Here we turn to 9 sheets that contain cadmium. Their mean nearest-neighbour distance and layer spacing, as listed in the table, come from calculations with LDA performed in CP2K.

| crystal | form | mean nearest-neighbour distance (Å) | layer spacing (Å) |
|---|---|---|---|
| CdSn3O4 | 2 layers | 2.16 | 4.548 |
| CdBiClO2 | 2 layers | 2.22 | 5.828 |
| ZnCdBr2Cl2 | 2 layers | 2.52 | 5.908 |
| MgCdCl4 | 2 layers | 2.52 | 5.622 |
| CdCl2 | 2 layers | 2.62 | 5.609 |
| Cd2AsI | 3 layers | 2.65 | 7.483 |
| TiCdNiTe4 | 2 layers | 2.70 | 13.568 |
| CdBr2 | 2 layers | 2.76 | 6.115 |
| CdI2 | 2 layers | 2.96 | 6.725 |

At the upper end of the layer spacing values stands TiCdNiTe4 with 13.568 Å. The lower end is held by CdSn3O4, with 4.548 Å. The table shows a general tendency for the layer spacing to rise with the mean nearest-neighbour distance, even if individual crystals depart from it. The tendency is not without exceptions. Thus CdCl2 has a larger mean nearest-neighbour distance than CdBiClO2 (2.62 Å against 2.22 Å), yet its layer spacing is smaller: 5.609 Å compared with 5.828 Å.